Using G0W0@PBEsol as implemented in VASP 6.6.1, we computed the band gaps of 8 crystals that contain chlorine, and the table shows them side by side. Before these calculations, the crystal structures were relaxed with PBE. No calculation is behind the mean atomic mass. The formula of each crystal determines it.

\begin{tabular}{lrr}
\hline
crystal & band gap (eV) & mean atomic mass (u) \\
\hline
CuCl (zinc blende) & 1.4 & 49.50 \\
RbSnCl3 (cubic perovskite) & 1.7 & 62.11 \\
Ca2NCl (P-3m1) & 3.3 & 32.40 \\
RbPbCl3 (cubic perovskite) & 3.4 & 79.80 \\
Cs2SnCl6 (Fm-3m) & 5.2 & 66.36 \\
Rb5ICl4 (P4/mmm) & 6.2 & 69.60 \\
LaYCl6 (P-6) & 6.9 & 55.06 \\
LaCl3 (P6\_3/m) & 7.1 & 61.31 \\
\hline
\end{tabular}

As far as this table goes, band gap and mean atomic mass appear unrelated. Across the table, band gaps run from 1.4 eV for CuCl to 7.1 eV for LaCl3.